Here we look at 20 point defects in crystals that contain silicon. For each of them the table gives the distance to the site's neighbours and change in volume per atom, calculated with SevenNet-l3i5 in SevenNet 0.13.0.

```
crystal	crystal structure	defect	mean distance to neighbours (Å)	change in volume (%)
SiGe3O8	Immm	16.7% B	1.9906	-0.1
TiSi2	Cmcm	25% Ge	2.8183	3.4
Ni7Si4	P-6m2	Pt-doped, cell of 33 atoms	2.3396	1.9
CoSi	P2_13	6.25% Be	2.5324	-0.7
SiC3	P3m1	As-doped, cell of 36 atoms	1.9176	1.0
Si2GeSn3N8	Pm	12.5% C	2.0263	1.9
HfSiSn2O8	Cmmm	Cl-doped, cell of 24 atoms	2.3884	6.2
SiGe	P-6m2	Bi-doped, +0.8% biaxial strain in the (0001) plane, cell of 36 atoms	2.6817	1.2
WSiC2	R3m	25% P	2.2543	11.9
Si2GeSnO8	Pm	6.25% N	1.7934	0.8
Li2Si	R-3m	25% Ag	2.8832	0.3
SiGe2Sn	P3m1	Bi-doped, cell of 36 atoms	2.7478	1.0
TiSiN2O	Cm	25% F	1.9659	-0.3
Si7Sn5	Cm	7.14% As	2.6931	0.7
NiSi	Pnma	6.25% Au	2.6309	2.6
Si3N4	P31c	Na-doped, cell of 56 atoms	2.1372	2.3
SiO2	P1	Al-doped, cell of 24 atoms	1.7488	3.6
Co2PdPtSi2	P-4m2	25% Cu	2.3948	1.6
SiGe6	Cm	4.17% Ga	2.4665	0.3
Si5Ge6Sn	Pmm2	B-doped, cell of 24 atoms	2.1107	-3.6
```

Of all the crystals listed, WSiC2 with 25% P has the largest change in volume per atom, at 11.9 %. The smallest change in volume per atom belongs to B-doped Si5Ge6Sn, at -3.6 %. Knowing the distance to the site's neighbours of a crystal here tells us little about its change in volume per atom.